The table below gives the distance to the site's neighbours and maximum gap near the Fermi level of 9 point defects in crystals that contain cadmium. All values come from HSE06 calculations carried out in VASP.

```
crystal     crystal structure                      defect  mean distance to neighbours (Å)  max. gap near the Fermi level (eV)
CdGeAs2                 I-42d  Sb-doped, cell of 40 atoms                           2.6286                               0.331
CdSe                 wurtzite                      25% Be                           2.4097                               1.821
ZnCdSn2As4                I-4  Al-doped, cell of 40 atoms                           2.4918                               0.410
CdAs2                  I4_122                      25% Bi                           2.8726                               0.582
CdTe                 wurtzite  Sn-doped, cell of 36 atoms                           3.0620                               1.052
CdSiP2                  I-42d                      25% Zn                           2.4394                               2.044
Cd4Te3S                  Pmm2  Cl-doped, cell of 32 atoms                           2.8869                               1.222
CdS               zinc blende                     6.25% I                           3.0028                               1.944
AlCdAsSe                  R3m  Hg-doped, cell of 28 atoms                           2.6645                               1.548
```

Across the table, the maximum gap near the Fermi level and the distance to the site's neighbours vary without a recognizable pattern.